Here we look at 9 point defects in crystals that contain selenium. Their distance to the site's neighbours and change in volume per atom were calculated with r2SCAN+D3(BJ), using the unnamed code, and are given in the table.

| crystal | crystal structure | defect | mean distance to neighbours (Å) | change in volume (%) |
|---|---|---|---|---|
| ZrSe3 | P2_1/m | Al-doped, cell of 32 atoms | 2.353 | -3.1 |
| SrCuSeF | P4/nmm | Sb-doped, cell of 32 atoms | 2.549 | 2.0 |
| InSe | R3m | Rh-doped, cell of 28 atoms | 2.587 | -5.1 |
| GaInTeSe | R3m | 6.25% Si | 2.592 | -0.2 |
| Cd3Hg3Te4Se2 | Cm | Au-doped, cell of 24 atoms | 2.695 | -1.5 |
| ZrSn2SeS5 | P3m1 | As-doped, cell of 36 atoms | 2.711 | 0.0 |
| CdSe | rock salt | Sb-doped, cell of 54 atoms | 2.913 | 0.7 |
| Hf2TeSe2S | P3m1 | I-doped, cell of 24 atoms | 2.934 | -0.3 |
| Hf2TeSeS2 | P3m1 | Bi-doped, cell of 24 atoms | 3.053 | -0.4 |

In this table we could not see any clear relation between the change in volume per atom and the distance to the site's neighbours.